For this exercise, the minimum direct gap and effective electron mass of 9 crystals that contain silicon were calculated with PBE, using Quantum ESPRESSO, and collected in the table below. All crystal structures had been relaxed beforehand with PBEsol. Only the mean atomic mass was independent of the calculations, being fixed by the formula of each crystal.

| crystal | mean atomic mass (u) | minimum direct gap (eV) | electron mass (mₑ) |
|---|---|---|---|
| HfSi2O6 (C222) | 36.7 | 5.3 | 0.57 |
| Si3SnO8 (P3m1) | 27.6 | 3.2 | 0.77 |
| Zr3Si3N8 (R3) | 33.6 | 2.5 | 1.09 |
| Si3CO8 (C2) | 18.7 | 6.0 | 0.53 |
| CdSiO3 (R32) | 37.7 | 2.3 | 0.27 |
| SiGe5N8 (I-4) | 35.9 | 2.4 | 0.26 |
| SiC (zinc blende) | 20.0 | 4.6 | 0.29 |
| Si3SnO8 (Immm) | 27.6 | 3.6 | 0.35 |
| Si2CO6 (C222) | 18.2 | 6.2 | 0.55 |

In this set, the minimum direct gap ranged from 2.3 eV for CdSiO3 to 6.2 eV for Si2CO6. The table showed a tendency for the mean atomic mass to be lower in crystals whose minimum direct gap was larger. One exception was HfSi2O6. Its minimum direct gap of 5.3 eV was larger than the 3.2 eV of Si3SnO8 (P3m1), but its mean atomic mass of 36.7 u was higher than the 27.6 u of Si3SnO8 (P3m1). Taking only the 3 crystals that contain carbon, we obtained a mean minimum direct gap of 5.6 eV, compared with 3.2 eV for all others.